For 14 crystals that contain cadmium, the Young's modulus and mean nearest-neighbour distance were calculated with MACE-MPA-0, using MACE 0.3.16. The results are gathered in the table below.

```
crystal          structure  Young's modulus (GPa)  mean nearest-neighbour distance (Å)
ZnCdSiGeO6              Pc                    268                               1.8952
Mg2Zn2CdO5             R3m                     99                               2.0113
Mg2Zn2CdO5            Imm2                     98                               2.0207
Mg2ZnCd2CuO6            Cm                     78                               2.0216
MgZnCd2SO3              Pm                     47                               2.1118
Mn5CdS              P4/mmm                     98                               2.4207
BeCdPb2As4           I-42m                     45                               2.4446
CdHg4S5              I-4m2                     41                               2.5919
LiLaCdP2              Pmmm                     70                               2.6239
CdAu2Ru2Ge           P-6m2                     91                               2.6644
Zn2CdTe3              Imm2                     45                               2.7161
Cd2Pb2Te2SeS            P1                     29                               2.8241
CdPtPb        half-Heusler                     38                               2.8720
Cd4HgTe5              Imm2                     33                               2.8770
```

Of all the crystals listed, Cd4HgTe5 has the largest mean nearest-neighbour distance, at 2.8770 Å. The smallest mean nearest-neighbour distance belongs to ZnCdSiGeO6, at 1.8952 Å. There is a tendency in the table for the Young's modulus to be lower where the mean nearest-neighbour distance is larger.

We should not read too much into this tendency. For CdAu2Ru2Ge the mean nearest-neighbour distance is 2.6644 Å and for MgZnCd2SO3 it is 2.1118 Å, so CdAu2Ru2Ge has the larger mean nearest-neighbour distance. Its Young's modulus, however, is higher, at 91 GPa against 47 GPa. The same kind of exception appears for Mn5CdS and Mg2ZnCd2CuO6. Although the mean nearest-neighbour distance of Mn5CdS (2.4207 Å) is larger than that of Mg2ZnCd2CuO6 (2.0216 Å), the Young's modulus of Mn5CdS (98 GPa) is higher than that of Mg2ZnCd2CuO6 (78 GPa).